The volume per atom and density of crystals that contain copper

The following table lists 11 crystals that contain copper together with their volume per atom and density, values that were obtained from r2SCAN calculations carried out in VASP 6.6.1. It should be kept in mind that the mean atomic mass is determined by the formula and is not an outcome of the calculations.

```
crystal             volume per atom (Å³)  density (g/cm³)  mean atomic mass (u)
LiCu2N2 (I4/mmm)                   9.392              5.7                  32.4
Sr2CuSeO6 (I4/m)                  11.722              5.9                  41.4
AlCu (Pmmn)                       13.192              5.7                  45.3
Al2Cu (C2/m)                      14.134              4.6                  39.2
BeCu2S2 (I4/mmm)                  14.454              4.6                  40.0
CuPtTeS (I-4m2)                   18.267              9.5                 104.6
Sc2CuAu (P4/mmm)                  18.330              7.9                  87.6
CuAg3Sn2 (Immm)                   19.555              8.8                 104.1
In3Cu2Au2Sn (Pmm2)                19.637             10.4                 123.0
Cu3AuSn4 (P-3m1)                  19.650              9.1                 107.8
AlCuSe2 (P-4m2)                   21.555              4.8                  62.1
```

- The largest volume per atom in the table is found for AlCuSe2, namely 21.555 Å³, and the smallest for LiCu2N2, namely 9.392 Å³.
- There is a general tendency for the volume per atom to increase along with the mean atomic mass: a higher mean atomic mass usually goes together with a larger volume per atom.
- The comparison between CuPtTeS and AlCuSe2 does not fit this picture. The mean atomic mass of CuPtTeS is 104.6 u, higher than the 62.1 u of AlCuSe2, but the volume per atom of CuPtTeS is smaller, at 18.267 Å³ compared with 21.555 Å³.
- For the 3 crystals that contain tin, the volume per atom averages 19.614 Å³, whereas for the remaining crystals it averages 15.131 Å³.